**Crystals that contain ruthenium, with computed mean nearest-neighbour distance and formation energy**

Calculations with MACE-MPA-0 in MACE 0.3.16 were carried out for 11 crystals that contain ruthenium, and the resulting mean nearest-neighbour distance and formation energy are tabulated below. No calculation is needed for the mean atomic mass, which is determined by the formula of each crystal.

| crystal | structure | mean atomic mass (u) | mean nearest-neighbour distance (Å) | formation energy (eV/atom) |
|---|---|---|---|---|
| Sr2NbRuO6 | P4/mcc | 46.5 | 2.141 | -2.50 |
| Sr3Ru2SnO9 | Cmmm | 48.5 | 2.168 | -2.01 |
| ZrRuSnPbO6 | R3m | 61.4 | 2.107 | -1.83 |
| BaRu2O6 | P-31m | 48.4 | 2.049 | -1.61 |
| SrRu2PbO6 | Pmma | 59.3 | 2.112 | -1.50 |
| ScRuP | P-62m | 59.0 | 2.537 | -1.17 |
| Ru2Pb2O5 | P4/mmm | 77.4 | 2.156 | -0.91 |
| Hg2Ru2O7 | Fd-3m | 65.0 | 2.035 | -0.86 |
| TaRu2Ge | P4/mmm | 113.9 | 2.667 | -0.34 |
| LaRu2 | P6/mmm | 113.7 | 2.711 | 0.00 |
| MgRu2 | cubic Laves | 75.5 | 2.720 | 0.17 |

If the crystals are compared pairwise, the one with the higher formation energy mostly also has the higher mean atomic mass. If ScRuP is compared with ZrRuSnPbO6, the tendency is seen to be reversed. The formation energy of ScRuP (-1.17 eV/atom) is higher than that of ZrRuSnPbO6 (-1.83 eV/atom), whereas its mean atomic mass (59.0 u) is lower than that of ZrRuSnPbO6 (61.4 u). The 7 crystals that contain oxygen have a mean formation energy of -1.60 eV/atom, whereas the mean for the others is -0.33 eV/atom.